## Results for crystals that contain iridium: density and formation energy

Below are calculated values for 19 crystals that contain iridium. The table gives the density and formation energy, computed with PBEsol in VASP 6.6.1. The mean atomic mass is not a result of the calculations. It follows from the formula.

| crystal | structure | density (g/cm³) | mean atomic mass (u) | formation energy (eV/atom) |
|---|---|---|---|---|
| Ba2Sr2RhIrO8 | Amm2 | 7.2 | 62.36 | -2.0272 |
| KLaIrO4 | I4mm | 7.6 | 62.03 | -1.9202 |
| ZrTaIr2Si2 | Pmn2_1 | 13.0 | 118.80 | -1.0111 |
| Ti2Al2RhIrRu2 | I4mm | 9.8 | 80.87 | -0.9055 |
| GdScIr4 | F-43m | 15.7 | 161.85 | -0.7396 |
| Al2Ir | P4/mmm | 8.1 | 82.06 | -0.6416 |
| Al4NiAgIr2 | Cmmm | 10.1 | 82.37 | -0.6317 |
| IrSbSe | Pca2_1 | 11.0 | 130.98 | -0.4887 |
| Pd2Ir3RuSi3 | Amm2 | 12.9 | 108.31 | -0.4843 |
| PdIrGe | Pm | 13.9 | 123.76 | -0.2502 |
| IrGe | C2/m | 13.8 | 132.43 | -0.2314 |
| GaIr2Sn | P-6m2 | 13.5 | 143.22 | -0.1786 |
| V2Cu3Ir3 | P-4m2 | 14.1 | 108.65 | -0.1333 |
| Co2RhIr | Cm | 14.2 | 103.25 | 0.0469 |
| Cu2Ir2W3Mo | Pm | 16.9 | 144.88 | 0.0537 |
| Ni4Ir5 | I4/mmm | 17.4 | 132.87 | 0.0776 |
| Ni2AgIr3 | P3m1 | 16.5 | 133.65 | 0.1925 |
| PtIr | Cmmm | 21.7 | 193.65 | 0.2278 |
| CuIr2 | I4/mcm | 18.4 | 149.33 | 0.4304 |

The formation energy is highest for CuIr2 (0.4304 eV/atom) and lowest for Ba2Sr2RhIrO8 (-2.0272 eV/atom). The formation energy and the density tend to rise together. A higher formation energy usually comes with a higher density. GaIr2Sn and GdScIr4 break the tendency. With -0.1786 eV/atom, GaIr2Sn has a higher formation energy than GdScIr4, which has -0.7396 eV/atom. Yet the density of GaIr2Sn, 13.5 g/cm³, is lower than that of GdScIr4, 15.7 g/cm³. The mean formation energy is 0.1169 eV/atom for the 3 crystals that contain copper, and -0.5603 eV/atom for the others. Some of these crystals exist only on paper. The calculations do not show whether all of them can be made.